Net spin moment per atom, density, formation energy and mean nearest-neighbour distance of crystals of three elements

This table covers 10 crystals of three elements. It shows net spin moment per atom, density, formation energy and mean nearest-neighbour distance. Each value is a PBEsol result from VASP 6.6.1.

| crystal | structure | net moment per atom (μB) | density (g/cm³) | formation energy (eV/atom) | mean nearest-neighbour distance (Å) |
|---|---|---|---|---|---|
| Li2IrO3 | C2/m | 0.167 | 5.53 | -1.09 | 1.87 |
| ErZrC4 | Pmmm | 0.397 | 8.31 | 0.10 | 1.89 |
| Ti4H7F | P-43m | 0.142 | 3.98 | -0.77 | 1.91 |
| Y3CoO6 | P-62m | 0.325 | 4.25 | -2.76 | 2.03 |
| Fe2Co3Ni3 | R-3m | 1.512 | 8.99 | 0.08 | 2.37 |
| PrFeS3 | cubic perovskite | 0.930 | 5.41 | -1.01 | 2.43 |
| GaCo3Cu4 | P3m1 | 0.595 | 9.09 | 0.10 | 2.48 |
| Co5Au4Sn3 | P3m1 | 0.436 | 12.84 | 0.18 | 2.53 |
| MnCo2Pt5 | Cmmm | 1.038 | 17.31 | -0.12 | 2.67 |
| CrGeTe2 | Pnnm | 1.001 | 6.50 | 0.05 | 2.84 |

Compare the two ends. CrGeTe2 shows the largest mean nearest-neighbour distance, 2.84 Å. Li2IrO3 shows the smallest mean nearest-neighbour distance, 1.87 Å. Look at mean nearest-neighbour distance and net spin moment per atom side by side. A larger mean nearest-neighbour distance usually comes with a larger net spin moment per atom. One exception is Co5Au4Sn3 compared with Fe2Co3Ni3. The mean nearest-neighbour distance of Co5Au4Sn3 is larger (2.53 Å against 2.37 Å). Its net spin moment per atom, 0.436 μB, is still smaller than the 1.512 μB of Fe2Co3Ni3.